The table holds 10 crystals with the cubic Laves structure. It lists their lattice parameter a and density. VASP 6.6.1 was used to compute these with PBE. The column for mean atomic mass needs no calculation. It follows directly from the formula.

| crystal | a (Å) | mean atomic mass (u) | density (g/cm³) |
|---|---|---|---|
| Si2Br | 7.74 | 45.4 | 3.9 |
| LiGa2 | 7.62 | 48.8 | 4.4 |
| K2Sm | 10.52 | 76.2 | 2.6 |
| CuRu2 | 7.10 | 88.6 | 9.9 |
| Cs2Na | 12.74 | 96.3 | 1.9 |
| Pr2B | 8.76 | 97.5 | 5.8 |
| Cr2Tl | 7.19 | 102.8 | 11.0 |
| ZrHf2 | 8.23 | 149.4 | 10.7 |
| Pt2Rh | 7.33 | 164.4 | 16.6 |
| Au2Ir | 7.54 | 195.4 | 18.2 |

The lattice parameter a mostly falls as the density grows. A few crystals may break this pattern. Au2Ir and CuRu2 go against this tendency. Au2Ir has the higher density, 18.2 g/cm³ against 9.9 g/cm³. Yet its lattice parameter a is larger, 7.54 Å against 7.10 Å. Cs2Na has the largest lattice parameter a in the table, at 12.74 Å. CuRu2 has the smallest, at 7.10 Å.